**Mean nearest-neighbour distance and formation energy of crystals that contain aluminium**

Using VASP at the r2SCAN level, we calculated the mean nearest-neighbour distance and formation energy of 8 crystals that contain aluminium. The values are listed below.

```
crystal       structure  mean nearest-neighbour distance (Å)  formation energy (eV/atom)
ScAl3N4              Pm                               1.9022                      -1.679
Ta2AlCN2             Pm                               2.0754                      -0.610
Al3Ni2            P-3m1                               2.4205                      -0.653
Hf2AlC         P6_3/mmc                               2.4428                      -0.818
Al2In4Sb5N         P3m1                               2.6108                       0.031
Al3GaSb4           Pmm2                               2.6886                       0.090
La2Al4Cu3Ag3       Amm2                               2.7041                      -0.362
Al3Te2S           P-3m1                               2.7685                      -0.269
```

Crystals with a higher formation energy tend to have a larger mean nearest-neighbour distance as well, although the trend is not perfect. Ta2AlCN2 and Hf2AlC go against this tendency. The formation energy is higher for Ta2AlCN2 (-0.610 eV/atom) than for Hf2AlC (-0.818 eV/atom), whereas the mean nearest-neighbour distance of Ta2AlCN2, 2.0754 Å, is smaller than that of Hf2AlC, 2.4428 Å. The highest formation energy here is that of Al3GaSb4, 0.090 eV/atom, and the lowest is found for ScAl3N4, -1.679 eV/atom.